The following table collects minimum direct gaps for 10 crystals that contain silicon. These are calculated values, obtained with mTASK using VASP 6.6.1. The crystal structures were relaxed beforehand with r2SCAN, a different method from the one used for these values. Unlike the other columns, the mean atomic mass does not come from the calculations but from the formula of each crystal.

| crystal | mean atomic mass (u) | minimum direct gap (eV) |
|---|---|---|
| Ag2SiTe3 (Cmc2_1) | 104.4 | 1.4 |
| CdSiP2 (P-4m2) | 50.6 | 1.5 |
| Lu2Si2O7 (C2/m) | 47.1 | 8.0 |
| HfSi2GeO8 (Pm) | 36.3 | 3.5 |
| HfSi3O8 (C2/m) | 32.6 | 5.4 |
| Si3SnO8 (C2/m) | 27.6 | 5.5 |
| Si5SnN8 (Pm) | 26.5 | 4.7 |
| Si3GeO8 (C2/m) | 23.7 | 6.1 |
| TiSi3O8 (C2/m) | 21.7 | 3.0 |
| SiCN2 (Pmn2_1) | 17.0 | 3.2 |

Among the crystals in the table, Lu2Si2O7 has the largest minimum direct gap (8.0 eV), and Ag2SiTe3 has the smallest minimum direct gap (1.4 eV). The mean atomic mass and the minimum direct gap seem to vary independently of each other in this table.